For 7 crystals of three elements, we calculated the band gap and effective hole mass. The calculations used PBE and were carried out in Elk. These calculations start from structures relaxed with LDA.

<table>
<tr><th>crystal</th><th>structure</th><th>band gap (eV)</th><th>hole mass (mₑ)</th></tr>
<tr><td>Al3AsP2</td><td>Imm2</td><td>1.441</td><td>0.320</td></tr>
<tr><td>BaCa2Bi2</td><td>P-3m1</td><td>1.071</td><td>0.354</td></tr>
<tr><td>Al3As2P</td><td>P3m1</td><td>1.297</td><td>0.323</td></tr>
<tr><td>Zn4SeS3</td><td>P3m1</td><td>1.832</td><td>0.388</td></tr>
<tr><td>Al6SbAs5</td><td>P3m1</td><td>0.527</td><td>0.286</td></tr>
<tr><td>K4BrCl3</td><td>Pmmm</td><td>4.877</td><td>0.958</td></tr>
<tr><td>Al4AsP3</td><td>Amm2</td><td>1.300</td><td>0.315</td></tr>
</table>

Look down the table, and a pattern appears. A larger band gap generally goes with a larger effective hole mass. Al3AsP2 and BaCa2Bi2 go against this tendency. Al3AsP2 has the larger band gap, 1.441 eV against 1.071 eV. Yet its effective hole mass is smaller, 0.320 mₑ against 0.354 mₑ.